### Crystals that contain arsenic: volume per atom and formation energy

The table below lists the volume per atom and formation energy of 19 crystals that contain arsenic, all calculated with PBE+D3(BJ) in VASP 6.6.1.

| crystal | structure | volume per atom (Å³) | formation energy (eV/atom) |
|---|---|---|---|
| AsHO3 | R-3 | 9.058 | -0.829 |
| Ga2B4AsN5 | P3m1 | 10.785 | -0.479 |
| Ca3AsPO7 | I4mm | 11.957 | -2.223 |
| Al2B2As3P | P-6m2 | 17.013 | 0.401 |
| TaWAs2Cl2 | P-6m2 | 18.369 | -0.064 |
| InB6As7 | Fmm2 | 18.985 | 0.520 |
| TiAsCl | P3m1 | 20.398 | -0.913 |
| As2PCl | P3m1 | 20.411 | -0.054 |
| SbAsS3 | Pmn2_1 | 22.286 | -0.277 |
| LiAsBr4 | R-3m | 23.996 | -0.751 |
| ScAl2AsP2 | P-6m2 | 24.219 | -0.326 |
| As4P3Br3 | Cm | 24.954 | -0.107 |
| LiAsBr4 | C2/m | 26.216 | -1.014 |
| MgSnAs2 | R3m | 27.431 | -0.215 |
| Bi2As2Te3Se3 | Pm | 27.765 | -0.148 |
| Bi5AsTe5Se4 | P3m1 | 29.933 | -0.244 |
| InAuAsBr | P3m1 | 30.207 | -0.084 |
| Bi2SbAsTe5Se | Pm | 30.792 | -0.152 |
| AuBiAsI | R3m | 33.514 | 0.012 |

For this set, the volume per atom and the formation energy appear to be unrelated.